Below you will find 11 crystals that contain sulfur. Their minimum direct gaps were computed with PBEsol in Elk. Structure relaxation was done beforehand, using PBE. Unlike the other columns, the mean atomic mass is taken from the formula and not from the calculations.

| crystal | structure | minimum direct gap (eV) | mean atomic mass (u) |
|---|---|---|---|
| Sc2BeP2S | P-6m2 | 1.05 | 32.16 |
| Mg3Se2S | P3m1 | 2.45 | 43.82 |
| ZnS | P6_422 | 1.43 | 48.72 |
| SrS | rock salt | 2.86 | 59.84 |
| SnS2 | I-42d | 1.81 | 60.94 |
| CeSO | half-Heusler | 1.19 | 62.73 |
| CdS | NiAs type | 0.41 | 72.23 |
| BeBi3PS4 | P-43m | 0.71 | 88.35 |
| Ag3SI | Pm-3m | 0.99 | 96.51 |
| Ag3SI | R3 | 0.76 | 96.51 |
| Ag3SI | R32 | 0.76 | 96.51 |

The minimum direct gap ranges from 0.41 eV for CdS up to 2.86 eV for SrS. On the whole, a higher mean atomic mass goes with a smaller minimum direct gap in this table. Expect some exceptions. Compare SrS with Sc2BeP2S: SrS has a higher mean atomic mass (59.84 u versus 32.16 u), and still its minimum direct gap of 2.86 eV is larger than the 1.05 eV of Sc2BeP2S. A further counterexample: Ag3SI (Pm-3m) has a higher mean atomic mass than CdS (96.51 u and 72.23 u), yet the minimum direct gap of Ag3SI (Pm-3m) is larger, at 0.99 eV against 0.41 eV for CdS. SrS and SnS2 have nearly the same mean atomic mass (59.84 u and 60.94 u), but their minimum direct gap differs clearly: 2.86 eV against 1.81 eV.